Crystals that contain lutetium: band gaps

This table gives calculated band gaps for 9 crystals that contain lutetium. The method is WC, and the calculations were done in SIESTA. The crystal structures were relaxed beforehand with PBEsol. No calculation lies behind the mean atomic mass. It follows directly from the formula.

```
crystal,band gap (eV),mean atomic mass (u)
Lu4CdPd (F-43m),0.000,153
LuBi (rock salt),0.000,192
LuMnRh2 (Heusler),0.000,109
LuPdGe (P6_3mc),0.000,118
Lu2VPO8 (I-4m2),3.031,47
Lu3TaO7 (C222_1),3.235,74
LuSc2TaO7 (C222_1),3.325,51
Lu2O3 (P-3m1),3.795,80
LaLu2YO6 (Pmn2_1),4.393,67
```

The mean atomic mass mostly runs against the band gap. A larger band gap usually comes with a lower mean atomic mass. Not every crystal fits. Lu2O3 has the larger band gap (3.795 eV, against 3.031 eV for Lu2VPO8) but the higher mean atomic mass (80 u, against 47 u). The mean band gap is 3.556 eV for the 5 crystals that contain oxygen and 0.000 eV for all others.